**Mean nearest-neighbour distance, density of states near the Fermi level, formation energy and Fermi velocity of crystals of the CsCl type**

Using CP2K 2026.2, the mean nearest-neighbour distance, density of states near the Fermi level, formation energy and Fermi velocity were calculated at the optB88-vdW level for 10 crystals of the CsCl type, and the values are summarised in the following table.

```
crystal	mean nearest-neighbour distance (Å)	DOS within 0.2 eV of the Fermi level (states/eV per atom)	formation energy (eV/atom)	mean Fermi velocity (×10⁵ m/s)
WSi	2.6564	1.076	0.3220	4.5
TiMo	2.7337	1.753	-0.0651	4.1
NaPb	3.3497	0.456	-0.1842	10.9
VRu	2.5999	1.666	-0.2296	3.0
CaCd	3.3034	0.677	-0.4189	6.8
TiPd	2.7468	1.576	-0.4941	3.5
CaTl	3.3451	0.494	-0.4998	9.1
CaHg	3.2681	0.620	-0.6017	7.3
AlRu	2.6019	0.814	-0.6298	5.4
MgAu	2.8581	0.270	-0.6383	13.4
```

The largest mean nearest-neighbour distance in the table is that of NaPb (3.3497 Å), and the smallest is that of VRu (2.5999 Å). Crystals with a larger mean nearest-neighbour distance generally have a higher Fermi velocity as well. This tendency is not without exceptions. TiPd has a larger mean nearest-neighbour distance than AlRu (2.7468 Å against 2.6019 Å), yet its Fermi velocity is lower (3.5 ×10⁵ m/s against 5.4 ×10⁵ m/s).